**Computed effective hole mass and minimum direct gap for a set of crystals that contain scandium**

Listed below are 11 crystals that contain scandium with their effective hole mass and minimum direct gap. All values were computed with LDA using CP2K 2026.2.

| crystal | structure | hole mass (mₑ) | minimum direct gap (eV) |
|---|---|---|---|
| Sc2BN3 | P3m1 | 2.1 | 2.22 |
| CaLaScO4 | I4mm | 1.3 | 2.02 |
| Sc2AlInN4 | P-4m2 | 5.8 | 1.88 |
| YScGaN3 | Cm | 0.5 | 1.81 |
| Sc3Al2InN6 | C2 | 0.5 | 1.69 |
| ScAl2InN4 | P3m1 | 0.6 | 1.69 |
| YScIn2N4 | Cm | 0.5 | 1.38 |
| ScAl2In2N5 | R3m | 0.7 | 1.27 |
| KScTe2 | R-3m | 0.2 | 1.18 |
| ScAl2InAs4 | P3m1 | 0.3 | 0.96 |
| Sc2AlInN4 | Pmmm | 0.4 | 0.69 |

A larger effective hole mass mostly goes with a larger minimum direct gap in these crystals. The trend does not hold for ScAl2In2N5 relative to YScGaN3: effective hole mass 0.7 mₑ against 0.5 mₑ, minimum direct gap 1.27 eV against 1.81 eV. The crystal with the larger effective hole mass thus has the smaller minimum direct gap. Extremes of minimum direct gap: maximum 2.22 eV (Sc2BN3), minimum 0.69 eV (Sc2AlInN4 (Pmmm)).

Calculations of this kind do not show whether all of these crystals can be made. Some of them exist only on paper.